**Computed densities of states near the Fermi level of crystals of three elements**

For 10 crystals of three elements I ran r2SCAN calculations in VASP. The table gives the resulting densities of states near the Fermi level. All structures had been relaxed with PBEsol first. The mean atomic mass column comes straight from the formula.

| crystal | structure | DOS within 0.2 eV of the Fermi level (states/eV per atom) | mean atomic mass (u) |
|---|---|---|---|
| Co2Ni2Pd | R-3m | 1.1 | 68.33 |
| MgNi3C | Pm-3m | 0.8 | 42.48 |
| Fe3Ni3Pt2 | Pmmm | 0.5 | 91.72 |
| ZnSiBi2 | P4/mmm | 0.5 | 127.86 |
| Au3SnSb2 | Cmmm | 0.4 | 158.86 |
| HfTi2N3 | I4/mmm | 0.4 | 52.71 |
| ZrTaN2 | C2/m | 0.3 | 75.05 |
| TaSiGe | P4/mmm | 0.2 | 93.89 |
| Nb3VN4 | P-6m2 | 0.2 | 48.21 |
| VCoAs2 | Pmn2_1 | 0.1 | 64.93 |

Sorting by mean atomic mass gives no clear order in the density of states near the Fermi level. Co2Ni2Pd has the highest density of states near the Fermi level in the table, 1.1 states/eV per atom. VCoAs2 has the lowest, 0.1 states/eV per atom. Averaged over the 3 crystals that contain nickel, the density of states near the Fermi level is 0.8 states/eV per atom. For the others it is 0.3 states/eV per atom.